### Films with (11-20) faces: work function and density of states near the Fermi level

The following table reports calculated work function and density of states near the Fermi level for 12 films with (11-20) faces. The calculations were made with optB88-vdW, and SIESTA 5.4.2 was used throughout. The crystal structures had previously been relaxed with PBEsol, and these calculations were made on the relaxed structures.

| crystal | crystal structure | film | work function (eV) | DOS within 0.2 eV of the Fermi level (states/eV per atom) |
|---|---|---|---|---|
| Ba3Ni3Cl4F14(11-20) | – | 11 Å, Cl at the surface | 5.857 | 0.318 |
| Ba3Ni3Br4F14(11-20) | – | 11 Å, Br at the surface | 4.774 | 0.456 |
| HfNiSi4(11-20) | R-3m | 5.5 Å | 4.507 | 0.508 |
| Si2GeC(11-20) | P3m1 | 5.2 Å | 5.127 | 0.525 |
| BaGaAg2(11-20) | R-3m | 6.9 Å | 3.004 | 0.583 |
| Ti2AlC(11-20) | P6_3/mmc | 7.6 Å | 3.029 | 0.789 |
| NiCu(11-20) | WC type | 7.4 Å | 4.384 | 0.915 |
| ScHfSi(11-20) | P6_3/mmc | 4.7 Å | 2.878 | 1.233 |
| CaLa2Lu3(11-20) | – | 11 Å, Ca at the surface | 1.935 | 1.472 |
| LaLu(11-20) | – | 11 Å, La at the surface | 2.254 | 1.652 |
| SrLa(11-20) | WC type | 11.6 Å | 1.432 | 1.781 |
| La2Lu3Sc(11-20) | – | 11 Å, Sc at the surface | 2.591 | 1.853 |

As a rule, the density of states near the Fermi level and the work function move in opposite directions in this table, although individual crystals may depart from this. An exception is found in NiCu(11-20) and BaGaAg2(11-20). The density of states near the Fermi level of NiCu(11-20) is higher (0.915 states/eV per atom against 0.583 states/eV per atom), but its work function, at 4.384 eV, is larger than that of BaGaAg2(11-20), at 3.004 eV.